# Table of formation energy and mean nearest-neighbour distance, crystals that contain indium

For 9 crystals that contain indium, the formation energy and mean nearest-neighbour distance were calculated with PBE using VASP. The results are collected in the following table. The mean atomic mass is derived from the formula alone and does not come from the calculations.

```
crystal	structure	formation energy (eV/atom)	mean nearest-neighbour distance (Å)	mean atomic mass (u)
ZrHfIn2Si2	P-3m1	0.0180	2.82	92.59
Al2GaInPN3	Pm	-0.4249	1.98	38.94
AlGaIn2As4	R3m	-0.3009	2.53	78.25
Al2Ga3InAs4N2	Cm	-0.2773	2.17	58.80
AlIn4SbAs4	P1	-0.2474	2.61	90.77
Na4InAgH8	Cmmm	0.1269	2.04	23.05
In2Au3Pb	C2	-0.0609	2.90	171.29
Al4In2Sb4AsP	P3m1	-0.1754	2.62	77.54
YInO3	C2/m	-2.5009	2.16	50.34
```

There is a general tendency for the mean atomic mass to be higher in crystals whose mean nearest-neighbour distance is larger. The tendency does not hold for Na4InAgH8 and Al2GaInPN3. Although the mean nearest-neighbour distance of Na4InAgH8 is larger (2.04 Å, compared with 1.98 Å), its mean atomic mass of 23.05 u is lower than the 38.94 u of Al2GaInPN3. In2Au3Pb shows the largest mean nearest-neighbour distance, 2.90 Å, whereas Al2GaInPN3 shows the smallest, 1.98 Å.

Calculations of this kind do not establish whether all of these crystals can be made, and some of them exist only on paper.